# Crystals of space group I4/mcm: calculated mean nearest-neighbour distance and lattice parameter c

For 7 crystals of space group I4/mcm, the mean nearest-neighbour distance and lattice parameter c were calculated with BEEF-vdW using VASP, and the results are collected in the following table. The mean atomic mass given in the table is not a calculated result but follows directly from the chemical formula.

| crystal | mean nearest-neighbour distance (Å) | mean atomic mass (u) | c (Å) |
|---|---|---|---|
| PbS2 | 2.436 | 90 | 7.67 |
| InTe | 3.078 | 121 | 7.34 |
| PbSe2 | 2.695 | 122 | 7.95 |
| AlPt3 | 2.614 | 153 | 8.02 |
| SrRuO3 | 2.128 | 47 | 8.12 |
| AlPd3 | 2.594 | 87 | 8.22 |
| RuSn2 | 2.827 | 113 | 5.82 |

- In these crystals, a larger lattice parameter c generally goes along with a smaller mean nearest-neighbour distance.
- A counterexample is provided by AlPt3, whose lattice parameter c of 8.02 Å is larger than the 7.67 Å of PbS2, while its mean nearest-neighbour distance of 2.614 Å is larger than that of PbS2, which is 2.436 Å.
- The lattice parameter c ranges from 5.82 Å for RuSn2 to 8.22 Å for AlPd3.